The table below lists the density of states near the Fermi level and formation energy of 15 crystals of space group Cmmm that contain silicon, all calculated with PBEsol in VASP 6.6.1.

<table>
<tr><th>crystal</th><th>DOS within 0.2 eV of the Fermi level (states/eV per atom)</th><th>formation energy (eV/atom)</th></tr>
<tr><td>Ni3PtSi4</td><td>0.33</td><td>-0.353</td></tr>
<tr><td>MoSiO4</td><td>0.33</td><td>-2.347</td></tr>
<tr><td>Ti2SiO</td><td>0.35</td><td>-1.321</td></tr>
<tr><td>AlSi</td><td>0.41</td><td>0.196</td></tr>
<tr><td>HfTiSi2</td><td>0.49</td><td>-0.554</td></tr>
<tr><td>HfNb2Si3</td><td>0.49</td><td>-0.437</td></tr>
<tr><td>La3Si7</td><td>0.51</td><td>-0.381</td></tr>
<tr><td>TiSiC</td><td>0.53</td><td>-0.106</td></tr>
<tr><td>Co3Pd2Si3Ge2</td><td>0.53</td><td>-0.294</td></tr>
<tr><td>Mo2Si2CN</td><td>0.55</td><td>0.340</td></tr>
<tr><td>ZrTi2TaSi4</td><td>0.58</td><td>-0.530</td></tr>
<tr><td>WSi</td><td>0.58</td><td>0.118</td></tr>
<tr><td>HfV2Si3</td><td>0.60</td><td>-0.371</td></tr>
<tr><td>ZrTi2VSi4</td><td>0.61</td><td>-0.548</td></tr>
<tr><td>Ti4Al3Si</td><td>0.75</td><td>-0.482</td></tr>
</table>

The formation energy ranges from -2.347 eV/atom for MoSiO4 up to 0.340 eV/atom for Mo2Si2CN. For these crystals, the density of states near the Fermi level and the formation energy appear to vary independently of each other.